Here we compare 8 point defects in crystals that contain bismuth. For each one the table gives the defect formation energy, outward shift of the neighbours and maximum gap near the Fermi level. The values come from r2SCAN+D3(BJ) calculations in the unnamed plane-wave code.

| crystal | crystal structure | defect | defect formation energy (eV) | mean outward shift of neighbours (Å) | max. gap near the Fermi level (eV) |
|---|---|---|---|---|---|
| BiSb5Te9 | Cm | Bi-on-Sb antisite (site 4 of 5), cell of 30 atoms | -0.3 | 0.053 | 0.37 |
| KBi2SbO6 | R3 | K vacancy, cell of 39 atoms | 3.7 | -0.030 | 2.51 |
| Bi2Sb4Te9 | Cm | Te vacancy (site 1 of 9), cell of 29 atoms | 1.6 | -0.151 | 0.50 |
| BiSb3Te5Se | R3m | Sb-on-Te antisite (site 3 of 5), cell of 30 atoms | 0.9 | -0.090 | 0.52 |
| Bi3SbTe6 | R3m | Bi vacancy (site 1 of 3), cell of 29 atoms | 2.7 | 0.014 | 0.37 |
| Bi2Sb2Te3Se3 | R3m | Sb vacancy (site 2 of 2), cell of 29 atoms | 2.3 | 0.018 | 0.64 |
| Bi2SeO5 | Aem2 | O vacancy (site 1 of 6), cell of 31 atoms | 2.6 | -0.338 | 1.82 |
| GaBiO3 | R3c | Bi-on-Ga antisite, cell of 30 atoms | 4.5 | 0.259 | 2.59 |

The 5 crystals that contain tellurium have a mean maximum gap near the Fermi level of 0.48 eV. The others have a mean of 2.31 eV. Crystals with a larger maximum gap near the Fermi level mostly have a higher defect formation energy as well. An exception is the Sb-on-Te antisite in BiSb3Te5Se against the Bi vacancy in Bi3SbTe6: the Sb-on-Te antisite in BiSb3Te5Se has the larger maximum gap near the Fermi level of the two (0.52 eV against 0.37 eV), yet its defect formation energy of 0.9 eV is lower than that of the Bi vacancy in Bi3SbTe6 (2.7 eV). Here the defects are neutral. We give their energies for atoms exchanged with the pure elements.